## Results for crystals of space group I4_1/a: band gaps

The table below lists the band gaps of 10 crystals of space group I4_1/a, calculated with LDA in GPAW. We did not relax the structures again. They had been relaxed earlier with PBEsol. We did not compute the mean atomic mass. It was obtained from the chemical formula.

| crystal | mean atomic mass (u) | band gap (eV) |
|---|---|---|
| ZrSiO4 | 30.6 | 4.20 |
| ZrGeO4 | 38.0 | 3.84 |
| LaNbO4 | 49.3 | 4.10 |
| BaMoO4 | 49.5 | 3.93 |
| AgReO4 | 59.7 | 1.74 |
| BaMoS4 | 60.3 | 0.90 |
| AuReO4 | 74.5 | 0.80 |
| WPbO4 | 75.8 | 2.99 |
| BaMoSe4 | 91.5 | 0.43 |
| HfSnSe4 | 102.2 | 0.00 |

The band gap ranged from 0.00 eV for HfSnSe4 to 4.20 eV for ZrSiO4. There was a general trend in the table for the mean atomic mass to be lower when the band gap was larger. An exception to this was found in WPbO4 compared with BaMoS4: 2.99 eV against 0.90 eV for the band gap, which is larger for WPbO4, but 75.8 u against 60.3 u for the mean atomic mass, which is higher for WPbO4. Averaged over the 7 crystals that contain oxygen, the band gap was 3.09 eV. For the remaining crystals the mean was 0.44 eV.